Point defects in crystals that contain oxygen: distance to the site's neighbours, maximum gap near the Fermi level and change in volume per atom

Each row is one of 11 point defects in crystals that contain oxygen. The columns give distance to the site's neighbours, maximum gap near the Fermi level and change in volume per atom. Every value was calculated with PBE, using VASP.

| crystal | crystal structure | defect | mean distance to neighbours (Å) | max. gap near the Fermi level (eV) | change in volume (%) |
|---|---|---|---|---|---|
| Al2O3 | R-3c | W-doped, cell of 40 atoms | 2.09 | 3.6 | 2.8 |
| NaCoO2 | P6_3/mmc | Zn-doped, cell of 32 atoms | 2.09 | 0.7 | 1.8 |
| CaCd5O6 | C2/m | H-doped, cell of 24 atoms | 2.47 | 0.7 | 1.3 |
| Si3SnO8 | P2/m | 6.25% N | 1.96 | 1.9 | 0.9 |
| Si3GeO8 | P2/m | 6.25% N | 1.83 | 2.1 | 0.8 |
| Cu2PbO2 | C2/c | 12.5% Zn | 1.93 | 0.4 | 0.8 |
| La2O3 | P-3m1 | F-doped, +1% biaxial strain in the (0001) plane, cell of 30 atoms | 2.85 | 3.5 | 0.1 |
| K2TaNbO6 | Fm-3m | Na-doped, cell of 30 atoms | 2.83 | 1.8 | -0.6 |
| TaNbO5 | P2/m | 10% H | 1.93 | 2.6 | -1.6 |
| ZnGeO3 | R-3 | 25% B | 2.10 | 1.8 | -1.9 |
| Na2HgO2 | I4/mmm | Li-doped, cell of 25 atoms | 2.33 | 1.7 | -2.3 |

There is no clear pattern between the distance to the site's neighbours and the maximum gap near the Fermi level in this data. Compare W-doped Al2O3 and ZnGeO3 with 25% B. Their distances to the site's neighbours are 2.09 Å and 2.10 Å, nearly equal. Their maximum gaps near the Fermi level are 3.6 eV and 1.8 eV, clearly apart.